The effective electron mass and band gap shown in the table for 13 crystals that contain silicon are not measured but computed, using LDA as implemented in CP2K. It should be kept in mind that the geometries come from a prior relaxation with r2SCAN.

```
crystal        structure  electron mass (mₑ)  band gap (eV)
Ge2SiN4               Cc                0.33          2.770
Si3Ge2SnN8            Pm                0.39          2.747
SiGe5N8               Pm                0.32          2.675
ZrSi4GeN8            I-4                0.55          2.446
SiGe5N8              I-4                0.28          2.389
Zr2Zn4SiGeN8          P1                0.38          2.309
ZrZn4SiGeSnN8         P1                0.27          1.919
Zn4SiGeSn2N8          P1                0.18          1.487
Zn3SiGe2C3S3        P31c                0.34          1.380
ZrSi3GeSnN8          R3m                0.23          0.991
MgCu2SiSe4        Pmn2_1                0.11          0.688
Si11Ge              P3m1                0.27          0.372
Si7GeSn2              Cm                0.27          0.309
```

If we order the crystals by effective electron mass, we see that those with a larger effective electron mass mostly also have a larger band gap, though not in every case. ZrSi4GeN8 and Ge2SiN4 run against this tendency. ZrSi4GeN8 has the larger effective electron mass (0.55 mₑ against 0.33 mₑ), while its band gap of 2.446 eV is smaller than the 2.770 eV of Ge2SiN4. Of all the crystals in the table, ZrSi4GeN8 has the largest effective electron mass, at 0.55 mₑ, whereas MgCu2SiSe4 has the smallest effective electron mass, at 0.11 mₑ. The band gaps from LDA should be read with the usual caution, since they tend to be smaller than measured ones. Calculations of this kind do not show whether all of these crystals can actually be made, and some of them exist only on paper.